## Lattice parameter a and density of crystals with the fluorite structure

For 13 crystals with the fluorite structure, the lattice parameter a and density below were calculated with PET-OMAD-S using UPET.

| crystal | a (Å) | density (g/cm³) |
|---|---|---|
| CaBr2 | 7.042 | 3.80 |
| YH2 | 5.151 | 4.42 |
| TiO2 | 4.777 | 4.87 |
| SiGe2 | 6.116 | 5.03 |
| ZnF2 | 4.993 | 5.51 |
| PbCl2 | 6.925 | 5.56 |
| PdSi2 | 5.754 | 5.67 |
| RuSi2 | 5.618 | 5.89 |
| CdH2 | 4.972 | 6.19 |
| TaSi2 | 5.987 | 7.34 |
| AuSb2 | 6.772 | 9.42 |
| AuSn2 | 6.678 | 9.69 |
| HfO2 | 5.026 | 11.01 |

The density and the lattice parameter a show no clear relation in this table. The lattice parameter a ranges from 4.777 Å for TiO2 to 7.042 Å for CaBr2. For ZnF2 the density is 5.51 g/cm³ and the lattice parameter a is 4.993 Å. For PbCl2 they are 5.56 g/cm³ and 6.925 Å, so only the lattice parameter a differs clearly.